The following table contains the maximum shift of a host atom and gap between filled and empty levels of 8 point defects in crystals that contain cadmium. All values are calculated, using PBEsol in VASP.

```
crystal	crystal structure	defect	max. shift of a host atom (Å)	gap between filled and empty levels (eV)
CdSnF6	R-3	Sn vacancy, +1.2% biaxial strain in the (0001) plane, cell of 31 atoms	2.04	1.0
ZnCdSnO4	Imma	Cd-on-Zn antisite, cell of 28 atoms	0.15	0.5
MgZnCd3Te5	R3m	Zn-on-Te antisite (next to 3 Cd and 1 Zn), cell of 30 atoms	0.29	0.1
MgCdS2	I-42d	H interstitial, cell of 33 atoms	0.31	0.0
CdPbTe2	R-3m	Pb interstitial, cell of 29 atoms	2.76	0.0
MgCd2AsP	P3m1	Cd interstitial, cell of 31 atoms	0.70	0.0
CdSnAs2	I-42d	Cd vacancy, cell of 31 atoms	0.39	0.0
CdTe	I-4m2	Cd vacancy, +0.75% biaxial strain in the (001) plane, cell of 31 atoms	0.29	0.0
```

The maximum shift of a host atom and the gap between filled and empty levels do not appear to be related in any clear way here. The Pb interstitial in CdPbTe2 shows the largest maximum shift of a host atom, 2.76 Å, whereas the Cd-on-Zn antisite in ZnCdSnO4 shows the smallest, 0.15 Å.